Table of density of states near the Fermi level and outward shift of the neighbours, hafnium vacancies

Calculated values of density of states near the Fermi level and outward shift of the neighbours for 13 hafnium vacancies follow. Method: PBEsol. Program: GPAW 26.7.0.

| crystal | crystal structure | defect | DOS within 0.4 eV of the Fermi level (states/eV per atom) | mean outward shift of neighbours (Å) |
|---|---|---|---|---|
| ScHfSi | P6_3/mmc | Hf vacancy, cell of 35 atoms | 0.85 | -0.022 |
| ScHf2C3 | P-3m1 | Hf vacancy, cell of 23 atoms | 0.46 | 0.097 |
| HfH2 | I4/mmm | Hf vacancy, cell of 47 atoms | 0.20 | -0.028 |
| Hf4BC3 | Pm-3m | Hf vacancy (next to 6 C), cell of 31 atoms | 0.35 | 0.098 |
| HfGe2 | Cmcm | Hf vacancy, cell of 29 atoms | 0.27 | -0.105 |
| ZrHf | WC type | Hf vacancy, cell of 35 atoms | 1.01 | -0.014 |
| Hf3Te2Se2S2 | – | Hf vacancy (next to 1 S, 3 Se and 2 Te), sheet, cell of 26 atoms | 0.26 | -0.065 |
| HfN | rock salt | Hf vacancy, cell of 31 atoms | 0.29 | 0.049 |
| HfSi | Pnma | Hf vacancy, cell of 31 atoms | 0.36 | -0.084 |
| HfC | rock salt | Hf vacancy, cell of 31 atoms | 0.25 | 0.088 |
| HfTaNbC3 | P3m1 | Hf vacancy, cell of 23 atoms | 0.28 | 0.053 |
| YHfFe4 | F-43m | Hf vacancy, cell of 23 atoms | 1.02 | 0.003 |
| Hf5NbC6 | P-3m1 | Hf vacancy (site 3 of 3), cell of 47 atoms | 0.23 | 0.065 |

The largest outward shift of the neighbours belongs to the Hf vacancy in Hf4BC3, at 0.098 Å. The smallest outward shift of the neighbours belongs to the Hf vacancy in HfGe2, at -0.105 Å. No trend links the density of states near the Fermi level to the outward shift of the neighbours among the listed crystals. Of the listed crystals, 5 contain carbon. Their mean outward shift of the neighbours is 0.080 Å, against -0.033 Å for the remainder.